### Calculated formation energy and mean nearest-neighbour distance in crystals of space group Imm2

Here 9 crystals of space group Imm2 are listed with formation energy and mean nearest-neighbour distance. These values were calculated in the unnamed code with r2SCAN. Unlike the other columns, the mean atomic mass follows directly from the formula.

| crystal | formation energy (eV/atom) | mean nearest-neighbour distance (Å) | mean atomic mass (u) |
|---|---|---|---|
| GeBi2Te2S2 | −0.1573 | 2.68 | 115.70 |
| In3Sb2P | −0.2577 | 2.66 | 103.16 |
| TaNbP2 | −1.0637 | 2.53 | 83.95 |
| Cd4HgS5 | −0.7043 | 2.55 | 81.05 |
| HfTa2Nb2C5 | −0.8156 | 2.23 | 78.63 |
| CaHf2PbO6 | −3.1844 | 2.15 | 70.03 |
| Ga5As2P3 | −0.4931 | 2.38 | 59.14 |
| AlGa2AsP2 | −0.5628 | 2.38 | 50.55 |
| Al2Ga2InP5 | −0.5690 | 2.39 | 46.31 |

The mean nearest-neighbour distance ranges from 2.15 Å for CaHf2PbO6 to 2.68 Å for GeBi2Te2S2. In most pairs of crystals, the one with the higher mean atomic mass also has the larger mean nearest-neighbour distance. The tendency fails for HfTa2Nb2C5 and Al2Ga2InP5. The mean atomic mass is 78.63 u for HfTa2Nb2C5 and 46.31 u for Al2Ga2InP5. The mean nearest-neighbour distance is 2.23 Å for HfTa2Nb2C5 and 2.39 Å for Al2Ga2InP5, so that of HfTa2Nb2C5 is smaller.